## Survey of crystals of space group P-6m2 that contain nitrogen: lattice parameter a and density

For 6 crystals of space group P-6m2 that contain nitrogen, the lattice parameter a and density were calculated with PBE+D3, using Quantum ESPRESSO 7.5. The table collects the results. Mean atomic masses are given by the formula of each crystal and are not results of the calculations.

| crystal | mean atomic mass (u) | a (Å) | density (g/cm³) |
|---|---|---|---|
| InBSbN | 65.3 | 3.649 | 5.38 |
| GaBSbN | 54.1 | 3.507 | 4.91 |
| AlBSbN | 43.4 | 3.473 | 4.20 |
| GaBPN | 31.4 | 3.208 | 3.33 |
| AlBAsN | 31.7 | 3.261 | 3.33 |
| AlBPN | 20.7 | 3.165 | 2.33 |

The lattice parameter a ranges from 3.165 Å for AlBPN to 3.649 Å for InBSbN. Here the mean atomic mass and the lattice parameter a give identical orderings of all crystals.